Calculated minimum direct gap, formation energy and mean nearest-neighbour distance of crystals of four elements

In this example, 6 crystals of four elements are compared. Their minimum direct gap, formation energy and mean nearest-neighbour distance were calculated with PBE, using Quantum ESPRESSO 7.5.

```
crystal      structure  minimum direct gap (eV)  formation energy (eV/atom)  mean nearest-neighbour distance (Å)
Al2Ga4Sb3P3       Pmm2                     0.26                      -0.255                                2.491
Sc2GeTe3Se        Imm2                     0.36                      -0.882                                2.780
Ba3ZnP2Te       P4/mmm                     0.74                      -1.119                                2.882
NaTi2BiO6         P4mm                     2.46                      -2.405                                1.958
ScBBi2O6            R3                     3.50                      -2.018                                1.821
Al2SiGeO7           Cm                     3.51                      -2.504                                1.713
```

When the crystals are compared in pairs, the one with the larger mean nearest-neighbour distance usually has the smaller minimum direct gap. An exception to this tendency is formed by Ba3ZnP2Te and Al2Ga4Sb3P3. The mean nearest-neighbour distance of Ba3ZnP2Te is larger (2.882 Å against 2.491 Å), yet its minimum direct gap (0.74 eV) is larger than that of Al2Ga4Sb3P3 (0.26 eV). The mean nearest-neighbour distance ranges from 1.713 Å for Al2SiGeO7 to 2.882 Å for Ba3ZnP2Te.